Below you will find 8 crystals that contain magnesium, together with their minimum direct gaps. These numbers were calculated using VASP and G0W0@PBE. The crystal structures used here had already been relaxed with PBEsol, which is a different method. The mean atomic mass is included for comparison. It follows from the formula rather than from the calculations.

| crystal | minimum direct gap (eV) | mean atomic mass (u) |
|---|---|---|
| Mg3ZnO4 (Pmmm) | 5.7 | 25 |
| Mg3PCl3 (Pm-3m) | 3.9 | 30 |
| MgGeN2 (R-3m) | 4.1 | 31 |
| Mg2ScSe3F (P-6m2) | 3.2 | 50 |
| MgZnPI (P3m1) | 2.0 | 62 |
| MgCdSeS (Pmm2) | 2.8 | 62 |
| MgHgS2 (P-4m2) | 2.0 | 72 |
| MgCdSe2 (P3m1) | 2.4 | 74 |

The mean atomic mass and the minimum direct gap tend to move in opposite directions in this table, although not without exception. Not every pair follows this. The minimum direct gap of MgCdSe2 (2.4 eV) is larger than that of MgZnPI (2.0 eV), even though MgCdSe2 has a higher mean atomic mass, 74 u against 62 u.